## Crystals of space group Pmm2: Fermi velocity and density of states near the Fermi level

For 6 crystals of space group Pmm2, we calculated the Fermi velocity and density of states near the Fermi level with HSE12s as implemented in the unnamed plane-wave code. The geometries come from an earlier relaxation with r2SCAN. The mean atomic mass follows from the formula alone and does not come from the calculations.

| crystal | mean Fermi velocity (×10⁵ m/s) | mean atomic mass (u) | DOS within 0.2 eV of the Fermi level (states/eV per atom) |
|---|---|---|---|
| PtRhMo2 | 6.3 | 122 | 0.5 |
| NiPtMo2 | 4.9 | 111 | 0.5 |
| AgPtMo2 | 4.8 | 124 | 0.5 |
| CuPtMo2 | 4.8 | 113 | 0.4 |
| HfNbN2 | 3.7 | 75 | 0.5 |
| TiNbN2 | 3.3 | 42 | 0.5 |

Of all crystals listed, PtRhMo2 has the highest Fermi velocity (6.3 ×10⁵ m/s), while TiNbN2 has the lowest Fermi velocity (3.3 ×10⁵ m/s). On the whole, the Fermi velocity and the mean atomic mass rise together, with a higher Fermi velocity mostly matching a higher mean atomic mass. A departure from this pattern appears for NiPtMo2 and AgPtMo2. The Fermi velocity is higher for NiPtMo2 (4.9 ×10⁵ m/s) than for AgPtMo2 (4.8 ×10⁵ m/s), yet the mean atomic mass is lower for NiPtMo2 (111 u) than for AgPtMo2 (124 u).